The density and mean nearest-neighbour distance shown below were computed for 15 crystals that contain tantalum using PBE in GPAW. The column for mean atomic mass is derived from the chemical formula rather than from the calculations.

```
crystal     structure  density (g/cm³)  mean atomic mass (u)  mean nearest-neighbour distance (Å)
Ta2NbC3          C2/m             12.1                    82                                 2.23
TaMoCN           Pmm2             11.7                    76                                 2.20
HfTi2TaSi4       Pmmm              7.5                    71                                 2.63
HfTaSiC        P4/mmm             11.1                   100                                 2.46
Ba2YTaO6        Fm-3m              6.9                    64                                 2.24
Ta3Nb2VN6          P3             10.6                    72                                 2.05
HfTaV4           R-3m              9.9                    94                                 2.67
TiTaAg2        P4/mmm             10.6                   111                                 2.85
TiTa3NbC5        Imm2             11.2                    74                                 2.21
TiTaW2         P4/mmm             14.9                   149                                 2.78
ScTaO4           Cmmm              6.6                    48                                 2.01
TaNbO5           I4mm              4.4                    51                                 1.91
ScTaC2       P6_3/mmc              8.8                    62                                 2.25
SrTaSi2Sn2       Amm2              6.6                    94                                 2.79
Ba2TaPO6       P4/mmm              6.9                    58                                 2.17
```

At one end of the range stands TiTaAg2, with a mean nearest-neighbour distance of 2.85 Å, and at the other TaNbO5, with 1.91 Å. In most cases, a crystal with a higher mean atomic mass than another also has a larger mean nearest-neighbour distance. Not every pair follows this pattern. Although Ta2NbC3 has a higher mean atomic mass than HfTi2TaSi4, 82 u versus 71 u, its mean nearest-neighbour distance of 2.23 Å is smaller than that of HfTi2TaSi4, which is 2.63 Å. Consider HfTi2TaSi4 and Ta3Nb2VN6: their mean atomic masses nearly coincide (71 u and 72 u), whereas the mean nearest-neighbour distance is 2.63 Å for the former and 2.05 Å for the latter.